Net spin moments per atom of crystals that contain copper

The table lists the net spin moments per atom of 15 crystals that contain copper, calculated with HSE06 in the unnamed plane-wave code. Structural relaxation was carried out beforehand with PBEsol. The mean atomic mass is not a calculated result but follows directly from the chemical formula.

```
crystal               mean atomic mass (u)  net moment per atom (μB)
Zn4Cd3CuO8 (Cm)                      49.39                      0.06
FeCu2Se2S (P3m1)                     62.16                      0.29
Mg2CuHg3O6 (C2/m)                    67.49                      0.08
MnCuO2 (C2/m)                        37.62                      1.00
Sr2CuTeO6 (I4/m)                     46.24                      0.10
Co3NiCu4 (Pm)                        61.21                      0.83
MgCdCu2O4 (Pm)                       40.98                      0.25
RbNaCuBr4 (I-4m2)                    70.23                      0.14
Co3Ni2Cu3 (P2/m)                     60.60                      0.91
Ba2SmCu3O7 (Pmmm)                    55.97                      0.38
AlGaCo2Cu2Ru2 (P4mm)                 67.98                      0.62
GaCuO2 (P3m1)                        41.32                      0.03
Mg14CoCuO16 (P4/mmm)                 22.46                      0.12
ZnCuO2 (P3m1)                        40.23                      0.25
Cu2As2O7 (C2/m)                      35.36                      0.18
```

The mean atomic mass and the net spin moment per atom show no systematic relation here. The largest net spin moment per atom in the table is found for MnCuO2, with 1.00 μB. The smallest net spin moment per atom is that of GaCuO2, with 0.03 μB.